## Shear modulus and elastic constant C33 across crystals of space group P4/mmm

The table below gives shear modulus and elastic constant C33 for 11 crystals of space group P4/mmm, all calculated with PET-OMAD-S using UPET.

```json
[
  {"crystal": "ZrHfC2", "shear modulus (GPa)": 147.3, "C33 (GPa)": 500},
  {"crystal": "Re3MoO12", "shear modulus (GPa)": 128.6, "C33 (GPa)": 627},
  {"crystal": "TaAlRu2", "shear modulus (GPa)": 125.9, "C33 (GPa)": 408},
  {"crystal": "HfAlC2", "shear modulus (GPa)": 109.4, "C33 (GPa)": 385},
  {"crystal": "CuAg", "shear modulus (GPa)": 41.9, "C33 (GPa)": 143},
  {"crystal": "Mg2CdAsCl3", "shear modulus (GPa)": 29.7, "C33 (GPa)": 117},
  {"crystal": "Li2MgSb", "shear modulus (GPa)": 29.3, "C33 (GPa)": 71},
  {"crystal": "Al7Sn", "shear modulus (GPa)": 20.0, "C33 (GPa)": 99},
  {"crystal": "NaBi", "shear modulus (GPa)": 15.1, "C33 (GPa)": 43},
  {"crystal": "La6MgAl", "shear modulus (GPa)": 13.1, "C33 (GPa)": 50},
  {"crystal": "Cs2InAuCl6", "shear modulus (GPa)": 12.4, "C33 (GPa)": 34}
]
```

As a rule, the higher the elastic constant C33, the higher the shear modulus, although the trend is not strict. One case against the trend: for Re3MoO12 the elastic constant C33 is 627 GPa and the shear modulus is 128.6 GPa, for ZrHfC2 the elastic constant C33 is 500 GPa and the shear modulus is 147.3 GPa. The higher elastic constant C33 here comes with the lower shear modulus. Of all entries, ZrHfC2 has the highest shear modulus, at 147.3 GPa, and Cs2InAuCl6 has the lowest, at 12.4 GPa. For the crystals that contain magnesium, 3 in all, the shear modulus averages 24.0 GPa. For the remaining ones it averages 75.1 GPa.